## Crystals of space group P3m1 that contain nitrogen: calculated density and lattice parameter a

The table below lists the density and lattice parameter a of 14 crystals of space group P3m1 that contain nitrogen, calculated with vdW-DF-cx in SIESTA. Note on the mean atomic mass: it follows from the composition and is not an output of the calculations.

\begin{tabular}{lrrr}
\hline
crystal & density (g/cm³) & mean atomic mass (u) & a (Å) \\
\hline
ZrHf2TiC2N2 & 9.8 & 68.5 & 3.15 \\
Ti2V3MoN6 & 6.5 & 35.7 & 2.93 \\
HfMo2CN2 & 10.6 & 68.4 & 3.09 \\
HfV2CN2 & 9.1 & 53.4 & 3.05 \\
HfTiCN & 9.6 & 63.1 & 3.09 \\
TaWN & 16.4 & 126.3 & 3.04 \\
HfTi2MoN4 & 8.8 & 53.3 & 2.95 \\
HfTi2CN2 & 8.3 & 52.4 & 3.10 \\
GaAlN2 & 4.7 & 31.2 & 3.16 \\
Al3PN2 & 2.9 & 23.3 & 3.32 \\
TaIN & 9.3 & 107.3 & 3.33 \\
GaIn3N4 & 6.5 & 58.8 & 3.49 \\
ZrHfCN & 10.0 & 73.9 & 3.20 \\
TaNb4CrN6 & 9.2 & 57.4 & 2.91 \\
\hline
\end{tabular}

Sorting by lattice parameter a does not bring the density into any recognisable order. Although the lattice parameter a of Al3PN2 (3.32 Å) is close to that of TaIN (3.33 Å), their density differs markedly: 2.9 g/cm³ against 9.3 g/cm³.